Computed values of band gaps for crystals of space group P3m1 that contain arsenic

The band gaps of 8 crystals of space group P3m1 that contain arsenic were calculated with PBEsol by means of SIESTA. The values are reported in the table below. Prior to these calculations, the structures had been relaxed with r2SCAN. The mean atomic mass given in the table is not a result of the calculations but follows directly from the formula.

| crystal | band gap (eV) | mean atomic mass (u) |
|---|---|---|
| Al2In4Sb5As | 0.000 | 99.7 |
| LuMgCuAs2 | 0.251 | 82.5 |
| In3AsP2 | 0.224 | 80.2 |
| AlIn3As3N | 0.000 | 76.3 |
| AlGaInAs3 | 0.258 | 72.7 |
| GaInAsN | 0.000 | 68.4 |
| Ga3AlAs4 | 0.714 | 67.0 |
| AlGa3As3N | 0.000 | 59.4 |

No clear relation between the band gap and the mean atomic mass can be discerned in this table.